**Density, mean nearest-neighbour distance and band gap in crystals of space group R-3m that contain sulfur, calculated values**

Below are 13 crystals of space group R-3m that contain sulfur. The columns give their density, mean nearest-neighbour distance and band gap. These values come from HSE06+D3 calculations in VASP 6.6.1. Mean atomic mass is taken from the formula. It is not part of the computed results.

| crystal | density (g/cm³) | mean nearest-neighbour distance (Å) | mean atomic mass (u) | band gap (eV) |
|---|---|---|---|---|
| CS14 | 1.829 | 1.939 | 30.72 | 3.6 |
| GaS | 3.824 | 2.330 | 50.89 | 2.6 |
| PdPt3S8 | 6.667 | 2.367 | 79.01 | 1.1 |
| InS | 4.507 | 2.517 | 73.44 | 1.7 |
| HfS2 | 5.786 | 2.533 | 80.87 | 1.9 |
| ZrHf3S8 | 5.235 | 2.535 | 73.60 | 1.8 |
| ZrS2 | 3.621 | 2.556 | 51.78 | 1.8 |
| P2Te2S | 5.144 | 2.615 | 69.84 | 0.7 |
| As2Te2S | 5.807 | 2.733 | 87.42 | 1.0 |
| Bi2TeS2 | 6.935 | 2.829 | 121.94 | 1.9 |
| Bi2Se2S | 7.191 | 2.858 | 121.59 | 0.9 |
| Bi2Te2S | 7.448 | 3.005 | 141.04 | 0.7 |
| La2Te2S | 5.268 | 3.090 | 113.02 | 1.7 |

- La2Te2S has the largest mean nearest-neighbour distance in the table, at 3.090 Å. CS14 has the smallest, at 1.939 Å.
- The mean atomic mass mostly grows with the mean nearest-neighbour distance. A few crystals may break this pattern.
- An exception: ZrS2 has a mean nearest-neighbour distance of 2.556 Å, above the 2.367 Å of PdPt3S8. Its mean atomic mass, 51.78 u, is lower than the 79.01 u of PdPt3S8.
- Compare also P2Te2S with HfS2. The mean nearest-neighbour distance is larger for P2Te2S, at 2.615 Å against 2.533 Å. The mean atomic mass does not follow. For P2Te2S it is 69.84 u, and for HfS2 it is 80.87 u, so it is lower for P2Te2S.